## Calculated maximum shift of a host atom, defect formation energy and outward shift of the neighbours for point defects in crystals that contain antimony

Calculated maximum shift of a host atom, defect formation energy and outward shift of the neighbours for 9 point defects in crystals that contain antimony are tabulated here. Method: SevenNet-0+D3(BJ), program: SevenNet 0.13.0.

| crystal | crystal structure | defect | max. shift of a host atom (Å) | defect formation energy (eV) | mean outward shift of neighbours (Å) |
|---|---|---|---|---|---|
| Bi3SbTe6 | R3m | Sb-on-Bi antisite (site 3 of 3), cell of 30 atoms | 0.1 | 0.264 | −0.05 |
| Li2TaSbO6 | R3 | Li vacancy (site 1 of 2), cell of 39 atoms | 0.1 | 4.277 | 0.07 |
| Sb2TeSeS | R3m | Te-on-S antisite, cell of 35 atoms | 0.2 | 0.393 | 0.17 |
| BiSbSe3 | R3m | Se vacancy (next to 3 Bi), cell of 34 atoms | 0.2 | 1.301 | 0.04 |
| SbOF | Pnma | F vacancy, cell of 23 atoms | 0.3 | 3.910 | −0.30 |
| Bi3SbTe4Se2 | – | Te-on-Bi antisite (site 2 of 3), sheet, cell of 20 atoms | 0.3 | 1.036 | −0.07 |
| SrZnSbF | P4/nmm | Sb vacancy, cell of 31 atoms | 0.4 | 1.319 | −0.36 |
| Al2SbAs | P-4m2 | As vacancy, cell of 31 atoms | 0.6 | 2.671 | −0.54 |
| Al2SbP | R3m | P vacancy, cell of 27 atoms | 1.5 | 2.547 | −0.40 |

Where the maximum shift of a host atom is larger, the outward shift of the neighbours is smaller in most cases. The Te-on-S antisite in Sb2TeSeS and the Sb-on-Bi antisite in Bi3SbTe6 run against this: the Te-on-S antisite in Sb2TeSeS has the larger maximum shift of a host atom (0.2 Å against 0.1 Å), yet its outward shift of the neighbours is larger, 0.17 Å against −0.05 Å.

Defect energies are for neutral defects, with atoms exchanged with the pure elements.